Calculations with PBEsol in VASP gave the elastic constant C44, density of states near the Fermi level and Poisson's ratio of the 16 crystals that contain titanium in this table. Unlike the other columns, the mean atomic mass comes from the formula, not from the calculations.

| crystal | structure | mean atomic mass (u) | C44 (GPa) | DOS within 0.2 eV of the Fermi level (states/eV per atom) | Poisson's ratio |
|---|---|---|---|---|---|
| TiCuAg | P3m1 | 73.1 | 40 | 0.8 | 0.3908 |
| Ti3Rh2Mo | P4/mmm | 74.2 | 53 | 0.7 | 0.3665 |
| TiTaFe2 | Heusler | 85.1 | 74 | 0.8 | 0.3420 |
| TiPd7 | Fm-3m | 99.1 | 106 | 1.1 | 0.3402 |
| Ti2CuW | P4/mmm | 85.8 | 67 | 1.0 | 0.3373 |
| TiB | rock salt | 29.3 | 44 | 0.6 | 0.3027 |
| YTiGa | P4/nmm | 68.8 | 41 | 1.2 | 0.2998 |
| TiAlCo | I4mm | 44.6 | 99 | 0.9 | 0.2906 |
| TiAlC2 | P4/mmm | 24.7 | 86 | 0.5 | 0.2827 |
| TiAs | rock salt | 61.4 | 41 | 0.8 | 0.2752 |
| TiTa2W2C5 | I4/mmm | 83.8 | 170 | 0.4 | 0.2496 |
| KTiS2 | P-3m1 | 37.8 | 36 | 0.7 | 0.2483 |
| Hf2TiN3 | I4/mmm | 74.5 | 130 | 0.3 | 0.2475 |
| Ti2O3 | P-3m1 | 28.7 | 15 | 0.4 | 0.2452 |
| Ti2IrSi2 | P4/mbm | 68.8 | 127 | 0.5 | 0.2370 |
| Hf2TiC3 | I4/mmm | 73.5 | 166 | 0.1 | 0.2054 |

Of these, TiCuAg has the highest Poisson's ratio (0.3908) and Hf2TiC3 the lowest Poisson's ratio (0.2054). As a tendency, the density of states near the Fermi level is higher where the Poisson's ratio is higher.

TiCuAg and YTiGa go against it. Although the Poisson's ratio of TiCuAg (0.3908) is higher than that of YTiGa (0.2998), its density of states near the Fermi level (0.8 states/eV per atom) is lower than the 1.2 states/eV per atom of YTiGa. The Poisson's ratio of TiB, 0.3027, is close to that of YTiGa, 0.2998. The density of states near the Fermi level is not: 0.6 states/eV per atom for TiB, 1.2 states/eV per atom for YTiGa. For the 3 crystals that contain carbon, the mean Poisson's ratio is 0.2459. For the rest it is 0.3018.